# Calculated minimum direct gaps of crystals that contain oxygen

I have now computed minimum direct gaps for 8 crystals that contain oxygen with HSE03, running the unnamed code, and the results are collected in the following table. Before these calculations, the structures had been relaxed with PBE. The mean atomic mass in the table is not a calculated result. It follows directly from the formula of each crystal.

```
crystal	structure	minimum direct gap (eV)	mean atomic mass (u)
Sc2P3H3O9	P6_3/m	6.425	19.4
YAl6GaO12	P1	5.471	25.6
Sc2AlBiO6	R3	3.479	42.2
BaSrTi2O6	P4mm	3.084	41.7
NaSr2LaTi4O12	P-42m	3.046	36.0
BaLiBiTeO6	F-43m	2.564	57.7
Zn4GaInO7	P6_3/mmc	2.398	42.9
WMoO6	P4mm	0.986	47.0
```

I see a general tendency for a larger minimum direct gap to go with a lower mean atomic mass. The trend fails for Sc2AlBiO6 and NaSr2LaTi4O12. Sc2AlBiO6 leads in minimum direct gap, 3.479 eV to 3.046 eV, and yet its mean atomic mass of 42.2 u is higher than the 36.0 u of NaSr2LaTi4O12. Sc2P3H3O9 comes out with the largest minimum direct gap in the table, 6.425 eV, while the smallest minimum direct gap, 0.986 eV, belongs to WMoO6.